Crystals that contain magnesium: band gap and formation energy

Below are 13 crystals that contain magnesium with their band gap and formation energy. The values come from calculations with PBEsol, run in Quantum ESPRESSO. The mean atomic mass comes from the formula, not from the calculations.

| crystal | band gap (eV) | mean atomic mass (u) | formation energy (eV/atom) |
|---|---|---|---|
| SrMgF4 (P4/nmm) | 5.92 | 31.3 | -3.634 |
| Li2MgC2O6 (R-3) | 4.50 | 14.4 | -2.026 |
| CaLi2MgAsPO8 (P3) | 4.43 | 22.3 | -2.357 |
| Sr2MgWO6 (I4/m) | 3.05 | 47.9 | -2.849 |
| MgAl2S4 (spinel) | 2.41 | 29.5 | -1.238 |
| MgSnO3 (I4/mcm) | 1.61 | 38.2 | -1.831 |
| MgZn2O3 (I4/mmm) | 1.54 | 33.8 | -1.839 |
| MgCdO2 (P-4m2) | 0.98 | 42.2 | -1.815 |
| MgCd3Se2S2 (R3m) | 0.79 | 72.9 | -0.767 |
| MgSnSeS (R3m) | 0.37 | 63.5 | -0.851 |
| K2Mg5Sn3 (I4/mmm) | 0.00 | 55.6 | -0.242 |
| MgHg3O4 (Cmmm) | 0.00 | 86.3 | -0.791 |
| MgNi3B (Pm-3m) | 0.00 | 42.2 | -0.255 |

The band gap and the formation energy tend to move in opposite directions. A larger band gap mostly goes with a lower formation energy. Compare Li2MgC2O6 and Sr2MgWO6. Li2MgC2O6 has a larger band gap, 4.50 eV against 3.05 eV. Yet its formation energy is higher, -2.026 eV/atom against -2.849 eV/atom. A further exception is MgAl2S4 compared with MgZn2O3. The band gap of MgAl2S4 is larger, 2.41 eV compared with 1.54 eV. Yet its formation energy, -1.238 eV/atom, is higher than the -1.839 eV/atom of MgZn2O3. The formation energy is highest for K2Mg5Sn3 (-0.242 eV/atom) and lowest for SrMgF4 (-3.634 eV/atom).

With PBEsol, band gaps usually come out smaller than measured.